## Calculated values of formation energy and lattice parameter a for crystals of space group Pmc2_1 that contain silicon

The table below lists the formation energy and lattice parameter a of 17 crystals of space group Pmc2_1 that contain silicon, as they were calculated with SevenNet-0 in SevenNet 0.13.0.

```
crystal     formation energy (eV/atom)  a (Å)
Ni4Si3Ge                       -0.4554  3.380
HfSiC2                         -0.2647  3.366
Pt2SiGe                        -0.5753  3.723
HfNbCo2Si2                     -0.8058  3.751
PdPtSi2                        -0.6000  3.539
CoNiSiGe                       -0.4130  3.285
HfVCo2Si2                      -0.7506  3.742
NiPtSiGe                       -0.4788  3.463
CoPtSiGe                       -0.4954  3.372
CoAuSi2                        -0.3057  3.333
TiWSi2                         -0.5525  4.033
Pt4Si3Ge                       -0.6345  3.594
Ni2SiGe                        -0.3961  3.418
Co2SiGe                        -0.3957  3.115
HfCo2WSi2                      -0.6965  3.752
TiCo2MoSi2                     -0.7357  3.664
PdPtSiGe                       -0.5223  3.616
```

In most cases, a crystal with a higher formation energy than another had a smaller lattice parameter a. This did not hold for TiWSi2 and TiCo2MoSi2. The formation energy of TiWSi2 was higher (-0.5525 eV/atom against -0.7357 eV/atom), while its lattice parameter a was larger (4.033 Å against 3.664 Å). Of all the crystals listed, HfSiC2 had the highest formation energy and HfNbCo2Si2 the lowest.